Calculations with PBE in ABINIT were made for 8 crystals of space group R3 that contain oxygen, and the effective electron mass and lattice parameter a obtained from them are listed below.

| crystal | electron mass (mₑ) | a (Å) |
|---|---|---|
| Li2GeTeO6 | 0.555 | 5.06 |
| NaLiZrMoO6 | 1.615 | 5.38 |
| LuY2ScO6 | 0.637 | 5.66 |
| Li2SnTeO6 | 0.479 | 5.20 |
| Li2PbTeO6 | 0.476 | 5.29 |
| ScAlGa2O6 | 0.372 | 5.08 |
| LuAlGa2O6 | 0.311 | 5.17 |
| GaIn3O6 | 0.150 | 5.45 |

The values of the lattice parameter a were scattered without a clear pattern when set against the effective electron mass. The lattice parameter a increased step by step along the series Li2GeTeO6 5.06 Å, Li2SnTeO6 5.20 Å, Li2PbTeO6 5.29 Å, in which one element moved down its group and nothing else changed.